Below you'll find 12 crystals that contain tungsten with their formation energy, volume per atom and density. These are calculated values. The method was r2SCAN+D3(BJ), run in VASP 6.6.1. Unlike the other columns, the mean atomic mass is fixed by the formula.

\begin{tabular}{lrrrr}
\hline
crystal & formation energy (eV/atom) & volume per atom (Å³) & density (g/cm³) & mean atomic mass (u) \\
\hline
VWMo2S8 (Imm2) & -1.0345 & 17.655 & 5.4 & 56.93 \\
WMo3S8 (Pm) & -0.8545 & 18.186 & 5.5 & 60.68 \\
NbWS4 (P-6m2) & -1.1077 & 18.622 & 6.0 & 67.50 \\
TaW3TeS7 (Cm) & -0.9235 & 19.238 & 7.8 & 90.37 \\
NbW3Se8 (Imm2) & -0.6994 & 20.845 & 8.5 & 106.35 \\
NbW3Se8 (Pm) & -0.5998 & 21.067 & 8.4 & 106.35 \\
VW3Te4S4 (Pm) & -0.5132 & 22.031 & 7.8 & 103.43 \\
ZrW3Te4S4 (P3m1) & -0.6237 & 22.217 & 8.0 & 106.78 \\
Nb2W2Te3Se5 (Pm) & -0.5885 & 23.190 & 7.9 & 110.93 \\
NbW3Te5Se3 (Pm) & -0.3570 & 24.079 & 8.7 & 126.61 \\
W3SnTe5Se3 (Pm) & -0.1126 & 24.991 & 8.6 & 128.76 \\
WTe2 (Pmn2\_1) & -0.1158 & 26.065 & 9.3 & 146.35 \\
\hline
\end{tabular}

WTe2 has the largest volume per atom in the table, at 26.065 Å³. VWMo2S8 has the smallest, at 17.655 Å³. Crystals with a larger volume per atom mostly have a higher mean atomic mass as well. It is a tendency, not a strict rule. Against this, VW3Te4S4 has a larger volume per atom than NbW3Se8 (Imm2) (22.031 Å³ against 20.845 Å³). Its mean atomic mass, 103.43 u, is lower than that of NbW3Se8 (Imm2), 106.35 u. The mean volume per atom is 23.116 Å³ for the 7 crystals that contain tellurium. It is 19.275 Å³ for all others.